Here we compare 16 crystals that contain caesium by their elastic constant C11 and Poisson's ratio. Every value comes from a MACE-MPA-0+D3(BJ) calculation in MACE 0.3.16.

<table>
<tr><th>crystal</th><th>structure</th><th>C11 (GPa)</th><th>Poisson's ratio</th></tr>
<tr><td>Cs2GeI6</td><td>Fm-3m</td><td>14.1</td><td>0.36</td></tr>
<tr><td>Cs2SnI6</td><td>Fm-3m</td><td>15.7</td><td>0.32</td></tr>
<tr><td>Cs2PtI6</td><td>Fm-3m</td><td>16.7</td><td>0.28</td></tr>
<tr><td>Cs2TeI6</td><td>Fm-3m</td><td>18.0</td><td>0.30</td></tr>
<tr><td>CsCdAs3O6</td><td>R3</td><td>20.2</td><td>0.36</td></tr>
<tr><td>Cs2ScCoBr6</td><td>P-3m1</td><td>24.9</td><td>0.28</td></tr>
<tr><td>CsCdP3O6</td><td>R3</td><td>37.5</td><td>0.31</td></tr>
<tr><td>CsF</td><td>rock salt</td><td>44.1</td><td>0.30</td></tr>
<tr><td>CsLaTe2</td><td>R-3m</td><td>50.5</td><td>0.26</td></tr>
<tr><td>CsZnCl3</td><td>cubic perovskite</td><td>63.7</td><td>0.29</td></tr>
<tr><td>Cs2HgS2O6</td><td>R-3m</td><td>70.9</td><td>0.41</td></tr>
<tr><td>Cs2ZnS2O6</td><td>R-3m</td><td>95.7</td><td>0.34</td></tr>
<tr><td>Cs2MgS2O6</td><td>R-3m</td><td>109.1</td><td>0.28</td></tr>
<tr><td>CsLaAu4O8</td><td>I-4</td><td>125.3</td><td>0.35</td></tr>
<tr><td>CsLiNb2O6</td><td>R3</td><td>141.9</td><td>0.31</td></tr>
<tr><td>Cs2TaNbO6</td><td>P4/mmm</td><td>322.7</td><td>0.24</td></tr>
</table>

The Poisson's ratio ranges from 0.24 for Cs2TaNbO6 up to 0.41 for Cs2HgS2O6. This set of crystals reveals no clear connection between the Poisson's ratio and the elastic constant C11. The 3 crystals that contain sulfur have a mean Poisson's ratio of 0.34, while the others average 0.30.